**Results: band gaps for crystals that contain arsenic**

I ran r2SCAN calculations in VASP 6.6.1 for 8 crystals that contain arsenic and collected their band gaps in the table below. I did not relax the structures with the method used for these numbers. They were relaxed with PBEsol first. The mean atomic mass needs no calculation beyond the formula itself.

| crystal | mean atomic mass (u) | band gap (eV) |
|---|---|---|
| Al3Ga2SbAs4 (I-4m2) | 64.18 | 1.33 |
| Ca3ZrAs2C (P-6m2) | 53.33 | 0.00 |
| AlB2Sb2As (P3m1) | 61.17 | 0.81 |
| NbAs2 (I4/mmm) | 80.92 | 0.00 |
| SrZn2As2 (P-3m1) | 73.64 | 0.77 |
| Ag3AsO3 (R3c) | 63.79 | 2.24 |
| GaBAsN (R3m) | 42.37 | 0.00 |
| NbWAsP3 (Cm) | 74.10 | 0.00 |

Set side by side, the mean atomic masses and band gaps of these crystals show no clear pattern. Similar mean atomic mass does not mean similar band gap here: Al3Ga2SbAs4 (64.18 u, 1.33 eV) and Ag3AsO3 (63.79 u, 2.24 eV).